# Computed mean nearest-neighbour distance, minimum optical phonon frequency and maximum zone-centre phonon frequency without LO shift across crystals that contain gallium

The table lists the mean nearest-neighbour distance, minimum optical phonon frequency and maximum zone-centre phonon frequency without LO shift of 14 crystals that contain gallium, calculated with PET-OMat-S in UPET 0.3.1.

| crystal | structure | mean nearest-neighbour distance (Å) | min. optical phonon at Γ (cm⁻¹) | max. phonon at Γ, no LO shift (cm⁻¹) |
|---|---|---|---|---|
| Sc2GaH9 | P-3m1 | 1.81 | -469.9 | 1845.61 |
| Mg6Zn2GaN | P4/mmm | 2.44 | -124.5 | 646.23 |
| Sc3Ga2N5 | C2/m | 2.14 | -52.2 | 602.48 |
| ZnGa2As2 | Cmmm | 2.68 | -38.6 | 158.77 |
| GaIn3Ag3Au | Amm2 | 2.93 | 24.9 | 153.92 |
| Ga4Sb2AsP | Pm | 2.49 | 31.0 | 314.16 |
| Ga5InAs2P4 | Cm | 2.42 | 47.8 | 353.85 |
| AlGa4SbAs4 | Imm2 | 2.52 | 50.8 | 357.52 |
| AlGa5As6 | Pm | 2.49 | 53.9 | 348.68 |
| GaInP2 | R3m | 2.43 | 56.6 | 338.84 |
| TiAlGa2P4 | Pm | 2.39 | 64.8 | 417.98 |
| GaInCo6N2 | P4/mmm | 2.05 | 70.3 | 651.06 |
| AlGaAsN | P3m1 | 2.11 | 92.2 | 639.80 |
| MgGaInO4 | Imma | 2.05 | 92.3 | 608.97 |

In most pairs, the crystal with the larger mean nearest-neighbour distance has the lower maximum zone-centre phonon frequency without LO shift. Mg6Zn2GaN and Sc3Ga2N5 run against this tendency: Mg6Zn2GaN has the larger mean nearest-neighbour distance (2.44 Å against 2.14 Å), yet its maximum zone-centre phonon frequency without LO shift is higher, 646.23 cm⁻¹ against 602.48 cm⁻¹. Of all entries, GaIn3Ag3Au reaches the largest mean nearest-neighbour distance (2.93 Å) and Sc2GaH9 the smallest (1.81 Å). Negative values in the phonon table denote imaginary frequencies. They show that the structure is not stable in this form.